**Calculated band gaps of crystals that contain arsenic**

Ran 16 crystals that contain arsenic in GPAW with HSE06@PBE. The table lists the resulting band gaps. Structures were relaxed beforehand with a different method, PBEsol. Mean atomic mass here is a formula value, not an output of the runs.

```
crystal,structure,band gap (eV),mean atomic mass (u)
Al8AsP7,Cm,1.18,31.72
B6SbAsP4,C222,1.45,32.12
Al3InAsP3,R3m,1.99,45.45
Mg6SbAs3,Cm,1.17,49.24
Al3InAs2P2,Pmm2,1.78,50.94
Ba3As2O8,R-3m,6.16,53.06
Na3AsSe4,P-42_1c,1.27,57.47
Al5InAs6,P31m,2.22,58.27
Ca2AsBr,P3m1,2.45,58.75
Al6GaInAs8,Imm2,1.77,59.11
Y2AlGaAs4,Cm,1.07,71.78
AlInAs2,P-4m2,1.40,72.91
Ga5InAs6,P31m,0.95,76.08
Cd2As3P,C2,1.04,80.09
Zn2AsI,R3m,1.22,83.15
AlAuAsBr,Cc,2.01,94.69
```

Band gap and mean atomic mass do not follow each other here in any clear way. Ba3As2O8 has the largest band gap in the table, 6.16 eV. Ga5InAs6 has the smallest, 0.95 eV. Similar band gap, different mean atomic mass: Al3InAsP3 (1.99 eV, 45.45 u) and AlAuAsBr (2.01 eV, 94.69 u).